For 15 crystals of space group Cmmm, band gap and volume per atom were calculated with PBE, using ABINIT 10.8.3. Densities from PBE are usually slightly too low, because its volumes are slightly larger than measured.

```json
[
  {"crystal": "TaMo", "band gap (eV)": 0.0, "volume per atom (Å³)": 16.9},
  {"crystal": "NbMo", "band gap (eV)": 0.0, "volume per atom (Å³)": 16.8},
  {"crystal": "AgMo", "band gap (eV)": 0.0, "volume per atom (Å³)": 16.5},
  {"crystal": "ZrTiSi2", "band gap (eV)": 0.0, "volume per atom (Å³)": 16.4},
  {"crystal": "TaMo3", "band gap (eV)": 0.0, "volume per atom (Å³)": 16.4},
  {"crystal": "AgMo3", "band gap (eV)": 0.0, "volume per atom (Å³)": 16.3},
  {"crystal": "TaV", "band gap (eV)": 0.0, "volume per atom (Å³)": 16.1},
  {"crystal": "YTaO4", "band gap (eV)": 2.8, "volume per atom (Å³)": 13.5},
  {"crystal": "YIn3N4", "band gap (eV)": 0.0, "volume per atom (Å³)": 13.5},
  {"crystal": "TaAsO4", "band gap (eV)": 1.1, "volume per atom (Å³)": 12.4},
  {"crystal": "ScTaO4", "band gap (eV)": 2.6, "volume per atom (Å³)": 12.1},
  {"crystal": "AlIn3N4", "band gap (eV)": 0.3, "volume per atom (Å³)": 12.0},
  {"crystal": "SiGeSn2O8", "band gap (eV)": 1.1, "volume per atom (Å³)": 10.7},
  {"crystal": "SnSiO4", "band gap (eV)": 1.8, "volume per atom (Å³)": 10.2},
  {"crystal": "SiGe3O8", "band gap (eV)": 2.0, "volume per atom (Å³)": 9.2}
]
```

TaMo has the largest volume per atom in the table, 16.9 Å³, and SiGe3O8 the smallest, 9.2 Å³. Where the band gap is larger, the volume per atom is usually smaller. The trend fails for YTaO4 against SiGeSn2O8. Band gap: 2.8 eV and 1.1 eV. Volume per atom: 13.5 Å³ and 10.7 Å³. So YTaO4 has the larger band gap, yet its volume per atom is larger. Mean volume per atom: 11.3 Å³ for the 6 crystals that contain oxygen, 15.7 Å³ for the rest.